**Computed density of states near the Fermi level and maximum atomic spin moment for crystals of space group R3m**

Listed below are the density of states near the Fermi level and maximum atomic spin moment of 9 crystals of space group R3m, as calculated with PBEsol using Quantum ESPRESSO. The mean atomic mass depends only on the chemical formula and is therefore not a result of the calculations.

| crystal | DOS within 0.2 eV of the Fermi level (states/eV per atom) | mean atomic mass (u) | max. spin moment of an atom (μB) |
|---|---|---|---|
| FeCoNi2 | 1.18 | 58.0 | 2.76 |
| ScGaCuO4 | 0.44 | 34.6 | 0.55 |
| Fe2NiPt | 1.02 | 91.4 | 2.75 |
| Al2CoCu2 | 0.68 | 48.0 | 1.08 |
| Fe2Co2Pt | 1.08 | 84.9 | 2.75 |
| FeAgAsCl | 0.58 | 68.5 | 1.27 |
| Li3Ti2Ir3B | 0.64 | 78.2 | 0.12 |
| GaInCuO4 | 0.30 | 44.6 | 0.63 |
| Co3NiRu3 | 1.38 | 77.0 | 1.58 |

The densities of states near the Fermi level and maximum atomic spin moments in the table are broadly correlated: crystals with a higher density of states near the Fermi level mostly show a larger maximum atomic spin moment. An exception to this trend is Li3Ti2Ir3B: its density of states near the Fermi level is higher than that of GaInCuO4 (0.64 states/eV per atom vs 0.30 states/eV per atom), yet its maximum atomic spin moment is smaller (0.12 μB vs 0.63 μB). The 4 crystals that contain iron have a mean maximum atomic spin moment of 2.38 μB, whereas the mean for the remaining crystals is 0.79 μB.

Calculations of this kind do not show whether all of these crystals can be made, and some of them exist only on paper.